Below are 18 films with (110) faces. For each, the band gap, surface energy and work function are given. The values come from r2SCAN calculations in VASP.

```
crystal           crystal structure    film  band gap (eV)  surface energy (J/m²)  work function (eV)
AuSn4(110)                     Ccce   5.7 Å            0.0                  0.340                4.39
LiHg(110)                 CsCl type   4.6 Å            0.0                  0.575                3.31
Cs2PdPt2Se4(110)               Fmmm  11.4 Å            0.0                  0.813                4.05
Ag8Au(110)                   I4/mmm  18.2 Å            0.0                  1.027                4.25
ScS(110)                  rock salt   3.6 Å            0.0                  1.114                3.00
ZrAlMoN3(110)                  I4mm   8.6 Å            0.0                  1.135                2.92
ScAg(110)                 CsCl type   9.6 Å            0.0                  1.250                3.67
Ti2TaBi(110)                 P4/mmm   4.9 Å            0.0                  1.302                4.22
ThPdSn(110)            half-Heusler   7.1 Å            0.0                  1.432                3.54
PtSi(110)                      Pnma   6.1 Å            0.0                  1.546                4.95
TaAs(110)                    I4_1md   7.3 Å            0.0                  2.011                4.21
NbP(110)                     I4_1md   3.5 Å            0.0                  2.175                4.23
HfTaB2(110)                  P4/mmm   4.7 Å            0.0                  2.277                4.89
VWSi4(110)                     C2/m   8.8 Å            0.0                  2.351                5.04
Nb2PtRu(110)                 P4/mmm   4.0 Å            0.0                  2.397                4.37
TiTa4Mo5(110)                P4/mmm   4.5 Å            0.0                  2.789                4.60
CrB(110)                   I4_1/amd   4.1 Å            0.0                  3.020                5.06
Ir(110)                         fcc  16.3 Å            0.0                  3.067                4.95
```

As a rule, the surface energy is higher where the work function is larger. The rule is not strict. An exception: AuSn4(110) has a larger work function than ThPdSn(110) (4.39 eV against 3.54 eV). Its surface energy is lower all the same (0.340 J/m² against 1.432 J/m²). The surface energy is highest for Ir(110), 3.067 J/m², and lowest for AuSn4(110), 0.340 J/m².